Table of point defects in crystals that contain oxygen with computed maximum atomic spin moment, outward shift of the neighbours and maximum shift of a host atom

Here we have 8 point defects in crystals that contain oxygen. Their maximum atomic spin moment, outward shift of the neighbours and maximum shift of a host atom were computed with r2SCAN, using VASP 6.6.1.

| crystal | crystal structure | defect | max. spin moment of an atom (μB) | mean outward shift of neighbours (Å) | max. shift of a host atom (Å) |
|---|---|---|---|---|---|
| MgZnO2 | Pmc2_1 | Mg vacancy, cell of 31 atoms | 0.350 | 0.25 | 0.464 |
| ZrHfO4 | Pc | Hf vacancy, cell of 23 atoms | 0.734 | 0.21 | 0.908 |
| Hf3SnO8 | Immm | Hf vacancy (site 2 of 2), cell of 23 atoms | 0.666 | 0.21 | 0.585 |
| MgCr2O4 | I4_1/amd | Cr vacancy, cell of 27 atoms | 2.842 | 0.17 | 0.252 |
| Al2SiO5 | Pnma | Al vacancy (4-fold site), cell of 31 atoms | 0.731 | 0.11 | 0.259 |
| MgZnSnO4 | Imma | Mg-on-Sn antisite, cell of 28 atoms | 0.284 | 0.03 | 0.101 |
| AlGaIn2O6 | Cm | In vacancy (4-fold site), cell of 29 atoms | 0.694 | −0.11 | 0.384 |
| HfTiO4 | Pmc2_1 | Hf vacancy, cell of 23 atoms | 0.708 | −0.32 | 2.685 |

In this table, the maximum atomic spin moment and the maximum shift of a host atom show no clear relation to each other. Of all entries, the Cr vacancy in MgCr2O4 has the largest maximum atomic spin moment, at 2.842 μB, and the Mg-on-Sn antisite in MgZnSnO4 the smallest, at 0.284 μB.